### Change in volume per atom, substitution energy and distance to the site's neighbours of point defects in crystals that contain fluorine

Values of change in volume per atom, substitution energy and distance to the site's neighbours were computed with PET-OMat-S+D3(BJ) in UPET for 8 point defects in crystals that contain fluorine. They are listed below.

| crystal | crystal structure | defect | change in volume (%) | substitution energy (eV) | mean distance to neighbours (Å) |
|---|---|---|---|---|---|
| RbKAs2F12 | P-1 | Ge-doped, cell of 32 atoms | 0.21 | 0.96 | 1.83 |
| Cs2SiF6 | Fm-3m | Sb-doped, cell of 36 atoms | 3.02 | 5.45 | 2.06 |
| SrF2 | I4/mmm | Pb-doped, −2.25% biaxial strain in the (001) plane, cell of 24 atoms | 0.64 | 4.80 | 2.53 |
| CsKF2 | P4/mmm | Ba-doped, cell of 32 atoms | -1.17 | -0.98 | 2.61 |
| KMgF3 | cubic perovskite | Na-doped, cell of 35 atoms | -1.00 | 0.60 | 2.80 |
| CsKGaAgF6 | F-43m | Ba-doped, cell of 40 atoms | -0.89 | -1.94 | 2.90 |
| RbCdF3 | cubic perovskite | K-doped, cell of 40 atoms | -0.28 | 0.12 | 3.13 |
| PbBrF | P4/nmm | S-doped, cell of 24 atoms | -0.86 | 2.18 | 3.37 |

The substitution energy ranges from -1.94 eV for Ba-doped CsKGaAgF6 to 5.45 eV for Sb-doped Cs2SiF6. For most crystals in the table, a higher substitution energy corresponds to a larger change in volume per atom. This does not hold for Ba-doped CsKF2 and Ba-doped CsKGaAgF6: Ba-doped CsKF2 has the higher substitution energy of the two, -0.98 eV compared with -1.94 eV, while its change in volume per atom of -1.17 % is smaller than the -0.89 % of Ba-doped CsKGaAgF6. Averaged over the 4 crystals that contain potassium, the substitution energy is -0.34 eV, compared with 3.14 eV for the remaining crystals.